# Calculated bulk modulus, formation energy, mean nearest-neighbour distance and transverse speed of sound for crystals that contain europium

For each of 11 crystals that contain europium, the bulk modulus, formation energy, mean nearest-neighbour distance and transverse speed of sound were calculated with MACE-MPA-0 in MACE 0.3.16 and entered in the table below.

\begin{tabular}{lrrrrr}
\hline
crystal & structure & bulk modulus (GPa) & formation energy (eV/atom) & mean nearest-neighbour distance (Å) & transverse speed of sound (km/s) \\
\hline
LaEuO3 & P3m1 & 101.7 & -3.2249 & 2.3997 & 2.26 \\
EuO & rock salt & 98.0 & -2.9314 & 2.5417 & 2.70 \\
Eu2Rh4Si3As & Amm2 & 92.8 & -0.9840 & 2.5505 & 2.62 \\
Ba3EuO4 & Pm-3m & 69.6 & -2.6149 & 2.7489 & 2.50 \\
Eu3Zn6AsP5 & P31m & 64.6 & -0.7373 & 2.5667 & 2.45 \\
Eu3Zn6As4P2 & C2/m & 61.5 & -0.7126 & 2.5983 & 2.27 \\
EuPdSb & P6\_3/mmc & 60.8 & -0.9501 & 2.8962 & 1.60 \\
Eu2TeO & R-3m & 56.6 & -2.0663 & 2.7815 & 1.69 \\
Eu2Al3In & R-3m & 45.8 & -0.3963 & 3.0751 & 2.72 \\
EuSe & rock salt & 44.7 & -2.0679 & 3.0612 & 2.11 \\
Eu3LuCd2Hg2 & P-4m2 & 38.0 & -0.4179 & 3.3032 & 1.50 \\
\hline
\end{tabular}

The bulk modulus ranges from 38.0 GPa for Eu3LuCd2Hg2 to 101.7 GPa for LaEuO3. The mean nearest-neighbour distance and the bulk modulus broadly run against each other: crystals whose mean nearest-neighbour distance is larger mostly have a lower bulk modulus. The tendency fails for Ba3EuO4 relative to Eu3Zn6AsP5: the mean nearest-neighbour distance is larger for Ba3EuO4 (2.7489 Å, as against 2.5667 Å), whereas the bulk modulus is higher (69.6 GPa, as against 64.6 GPa). For the 4 crystals that contain oxygen, the mean bulk modulus comes to 81.5 GPa. The remaining crystals average 58.3 GPa. Similar values of mean nearest-neighbour distance need not imply similar values of bulk modulus: Eu2Rh4Si3As and Eu3Zn6AsP5 have 2.5505 Å and 2.5667 Å, but 92.8 GPa and 64.6 GPa.